Calculation of maximum shift of a host atom and outward shift of the neighbours for point defects in crystals that contain hafnium

This table contains 8 point defects in crystals that contain hafnium. Their maximum shift of a host atom and outward shift of the neighbours were computed in VASP 6.6.1 with PBEsol.

| crystal | crystal structure | defect | max. shift of a host atom (Å) | mean outward shift of neighbours (Å) |
|---|---|---|---|---|
| HfSiC2 | P3m1 | Hf vacancy (site 1 of 3), cell of 35 atoms | 0.20 | −0.017 |
| Ba2Hf7O16 | R-3 | O vacancy (site 3 of 4), cell of 24 atoms | 0.10 | −0.015 |
| ZrHfSi2 | Pmn2_1 | Si vacancy (next to 4 Hf, 2 Si and 3 Zr), cell of 31 atoms | 0.10 | −0.023 |
| ZrHfSe4 | R-3m | Se vacancy (next to 1 Hf, 3 Se and 3 Zr), cell of 23 atoms | 0.64 | −0.191 |
| HfTiSi4 | F222 | Hf vacancy, cell of 35 atoms | 0.21 | −0.089 |
| Ba3Hf2TiO9 | P-3m1 | Ba vacancy (site 1 of 2), cell of 29 atoms | 0.10 | 0.033 |
| Zr3HfO8 | Pmm2 | O vacancy (site 3 of 6), cell of 23 atoms | 0.09 | −0.053 |
| ZrHfTi2O8 | I-4m2 | Ti vacancy (site 2 of 2), cell of 35 atoms | 0.30 | 0.202 |

Across these crystals, the maximum shift of a host atom gives no clear indication of the outward shift of the neighbours. For the Ti vacancy in ZrHfTi2O8 an outward shift of the neighbours of 0.202 Å was obtained, the largest in the set, and for the Se vacancy in ZrHfSe4 one of −0.191 Å, the smallest. The 4 crystals that contain oxygen have a mean outward shift of the neighbours of 0.042 Å. For the others, the mean is −0.080 Å.